This table covers 9 point defects in crystals that contain rhodium. For each of them it gives the outward shift of the neighbours and maximum shift of a host atom. The values come from MACE-MPA-0 calculations run in MACE.

| crystal | crystal structure | defect | mean outward shift of neighbours (Å) | max. shift of a host atom (Å) |
|---|---|---|---|---|
| Cu6RhIr | P-6m2 | Rh-on-Cu antisite (site 1 of 2), cell of 24 atoms | 0.020 | 0.0 |
| CoRh | WC type | Co vacancy, cell of 35 atoms | 0.009 | 0.1 |
| TiCo3Rh3Mo | P4mm | Mo vacancy, cell of 31 atoms | −0.036 | 0.1 |
| ThRhSi3 | I4mm | Si vacancy (5-fold site), cell of 24 atoms | −0.086 | 0.1 |
| Rh3Si2 | P-3m1 | Si-on-Rh antisite (11-fold site), cell of 30 atoms | −0.004 | 0.1 |
| RhIrO4 | Cmmm | Ir vacancy, cell of 23 atoms | 0.117 | 0.2 |
| RhIr3O8 | P2/m | Ir vacancy (site 1 of 2), cell of 23 atoms | 0.143 | 0.2 |
| MgZnRh4O8 | F-43m | Rh vacancy, cell of 27 atoms | 0.157 | 0.2 |
| RhB | NiAs type | Rh-on-B antisite, cell of 32 atoms | 0.194 | 0.3 |

In most pairs of crystals, the one with the larger outward shift of the neighbours also has the larger maximum shift of a host atom. The Rh-on-Cu antisite in Cu6RhIr does not fit this pattern when set beside the Mo vacancy in TiCo3Rh3Mo. Its outward shift of the neighbours is larger, 0.020 Å against −0.036 Å. Its maximum shift of a host atom is smaller, 0.0 Å against 0.1 Å.

The 3 crystals that contain oxygen have a mean outward shift of the neighbours of 0.139 Å. The others have a mean of 0.016 Å. The largest outward shift of the neighbours in the table belongs to the Rh-on-B antisite in RhB, with 0.194 Å. The smallest belongs to the Si vacancy in ThRhSi3, with −0.086 Å.